For 9 crystals of four elements, we calculated the formation energy, minimum direct gap and volume per atom with PBEsol in the unnamed code, and the results are collected in the table below.

```
crystal            formation energy (eV/atom)  minimum direct gap (eV)  volume per atom (Å³)
AlGa2InP4 (R3m)                         −0.38                    0.889                  21.5
Zn5Cd5Te8S2 (Cm)                        −0.40                    0.267                  29.0
Al2GaInSe6 (Cm)                         −0.59                    0.659                  23.6
CaAlGaSe4 (I-4)                         −1.04                    2.313                  25.5
GaInAg2O4 (C2/m)                        −1.16                    0.806                  13.2
GaInGeO4 (R3m)                          −1.44                    1.683                  13.0
Mg3Zn2CdO6 (P31m)                       −1.99                    1.279                  12.5
SrAl2SnO6 (I-42m)                       −2.54                    0.938                  10.3
La2LuAlO6 (Pm)                          −3.32                    3.379                  15.7
```

A higher formation energy is, for most entries, accompanied by a larger volume per atom. One departure from this trend involves AlGa2InP4 and CaAlGaSe4: although the formation energy of AlGa2InP4 is higher (−0.38 eV/atom versus −1.04 eV/atom), its volume per atom, 21.5 Å³, is smaller than that of CaAlGaSe4, 25.5 Å³. A mean volume per atom of 12.9 Å³ is found for the 5 crystals that contain oxygen, and one of 24.9 Å³ for all others. It should be kept in mind that calculations of this kind say nothing about whether all of these crystals can be made. Several exist only on paper.